Crystals of space group P6_3/mmc and their calculated formation energy, density, density of states near the Fermi level and volume per atom

Calculations with r2SCAN in VASP 6.6.1 yielded the formation energy, density, density of states near the Fermi level and volume per atom of 9 crystals of space group P6_3/mmc, which are listed below.

```
crystal,formation energy (eV/atom),density (g/cm³),DOS within 0.2 eV of the Fermi level (states/eV per atom),volume per atom (Å³)
Sc2Al,-0.391,3.0,1.2,21.31
Cr2AlC,-0.067,5.4,0.7,10.93
NaCuAs,-0.298,4.4,0.7,20.14
V2AlN,-0.904,5.2,0.6,11.49
Ti2AlN,-1.309,4.3,0.4,13.09
BaTiTe3,-1.272,5.8,0.4,32.60
Zr2SnC,-0.917,7.2,0.4,18.09
Nb2GeC,-0.633,7.8,0.3,14.35
Zr3C2,-0.880,6.2,0.2,15.89
```

As a rule, though not without exceptions, crystals whose density of states near the Fermi level is higher have a lower density. Not all crystals follow this pattern. The density of states near the Fermi level is higher for Cr2AlC (0.7 states/eV per atom) than for Ti2AlN (0.4 states/eV per atom), whereas the density of Cr2AlC (5.4 g/cm³) is higher than that of Ti2AlN (4.3 g/cm³). The density is highest for Nb2GeC (7.8 g/cm³) and lowest for Sc2Al (3.0 g/cm³).